### Calculation of shear modulus, mean nearest-neighbour distance and Poisson's ratio for crystals that contain silver

The table lists the shear modulus, mean nearest-neighbour distance and Poisson's ratio of 10 crystals that contain silver, as calculated at the SevenNet-0 level with SevenNet 0.13.0.

| crystal | shear modulus (GPa) | mean nearest-neighbour distance (Å) | Poisson's ratio |
|---|---|---|---|
| InAg3 (Cu3Au type) | 11.79 | 2.9968 | 0.43 |
| TiAl2Ag (I-4m2) | 16.51 | 2.7623 | 0.41 |
| PrAl2Ag2 (P4/nmm) | 14.10 | 2.7399 | 0.41 |
| Cu2AgRu (P3m1) | 23.78 | 2.5850 | 0.41 |
| Ag3W (Cu3Au type) | 33.23 | 2.9201 | 0.37 |
| Zn2InAgSe4 (I-42m) | 14.05 | 2.5440 | 0.37 |
| LiCuAg (Imma) | 21.57 | 2.6562 | 0.36 |
| Ag4GeCS6 (Cm) | 3.64 | 2.1349 | 0.35 |
| ZnAgAsO4 (I-4) | 16.88 | 1.8640 | 0.34 |
| Li4CuAgAu2O4 (Fmm2) | 23.07 | 1.9818 | 0.33 |

The extremes of the shear modulus are given by Ag3W with 33.23 GPa at the upper end and by Ag4GeCS6 with 3.64 GPa at the lower end. No systematic dependence of the shear modulus on the Poisson's ratio can be discerned from these data. The 3 crystals that contain copper have a mean shear modulus of 22.81 GPa, while the mean for the others is 15.74 GPa.